# Results for crystals of space group Fm-3m: minimum direct gaps

Calculations with LDA in Elk gave the minimum direct gaps of 10 crystals of space group Fm-3m. These values are collected in the table. The structures used here come from an earlier relaxation with PBEsol. Mean atomic mass depends only on the formula. It is not a result of the calculations.

| crystal | mean atomic mass (u) | minimum direct gap (eV) |
|---|---|---|
| Rb2LaAgCl6 | 63.04 | 3.46 |
| Rb2TeCl6 | 56.80 | 2.64 |
| Ba2TaAlO6 | 57.86 | 3.59 |
| K2TeCl6 | 46.50 | 2.59 |
| Ba2YTaO6 | 64.05 | 3.39 |
| Cs2TeCl6 | 67.35 | 2.71 |
| Na2LiInF6 | 28.17 | 4.80 |
| Na2LiTlF6 | 37.13 | 3.29 |
| Ba2LuTaO6 | 72.66 | 3.34 |
| Cs2LaAgCl6 | 72.53 | 3.48 |

The table shows no clear relation between the minimum direct gap and the mean atomic mass. One element moves down a group in the series K2TeCl6 2.59 eV, Rb2TeCl6 2.64 eV, Cs2TeCl6 2.71 eV. The minimum direct gap goes up every time. Whether all of these crystals can be made is not shown by such calculations. Some have never been more than hypothetical.